# Calculated values of band gaps across crystals of space group Fm-3m

For 10 crystals of space group Fm-3m, we report the band gaps as obtained from calculations with WC, run in FLEUR. Structural relaxation was done in a separate, earlier step with PBEsol, and the values here were computed on the resulting structures. The column with the mean atomic mass is taken from the formula of each crystal rather than from the calculations.

```
crystal     band gap (eV)  mean atomic mass (u)
BaSrTi2O6            1.83                    42
Na2ScAuF6            0.94                    40
Cs3Bi                0.39                   152
YScF6                6.83                    31
Cu3Sn                0.00                    77
CdPt7                0.00                   185
Sr2ZrHfO6            3.50                    54
Zn7Mo                0.00                    69
Rb2AlAuF6            1.25                    51
Ba2HfTiSe6           0.00                    97
```

In general, the band gap runs against the mean atomic mass: where the mean atomic mass is higher, the band gap is usually smaller. One departure from this trend is Sr2ZrHfO6: its mean atomic mass of 54 u is higher than that of Na2ScAuF6 (40 u), yet its band gap, 3.50 eV, is larger than the 0.94 eV of Na2ScAuF6.

The same kind of departure appears when Cs3Bi is compared with Zn7Mo. The mean atomic mass of Cs3Bi is higher, at 152 u versus 69 u, while its band gap is larger, at 0.39 eV versus 0.00 eV. Averaged over the 3 crystals that contain fluorine, the band gap is 3.01 eV. For the remaining crystals the mean is 0.82 eV. Whether every crystal in this set can be made is not something these calculations reveal, and some of the structures exist only on paper.